Crystals that contain caesium: computed volume per atom and formation energy

This table holds 6 crystals that contain caesium. Its columns give the volume per atom and formation energy. All values came from SevenNet-0 calculations in SevenNet.

| crystal | volume per atom (Å³) | formation energy (eV/atom) |
|---|---|---|
| Cs2Ba3Sr3 (R3m) | 64.0 | 0.151 |
| CsPbBr3 (cubic perovskite) | 43.4 | −1.422 |
| CsRbPb2Br6 (P4/mmm) | 43.1 | −1.394 |
| CsRb2Sn3Br9 (P-3m1) | 40.4 | −1.317 |
| Cs2CdPbCl6 (P4/mmm) | 34.2 | −1.573 |
| CsClO4 (F-43m) | 21.5 | −0.692 |

Of all the crystals, Cs2Ba3Sr3 reached the highest formation energy: 0.151 eV/atom. Cs2CdPbCl6 had the lowest formation energy: −1.573 eV/atom. No clear pattern connected formation energy with volume per atom among these crystals. The mean formation energy was −1.463 eV/atom for the 3 crystals that contain lead. It was −0.619 eV/atom for all other crystals.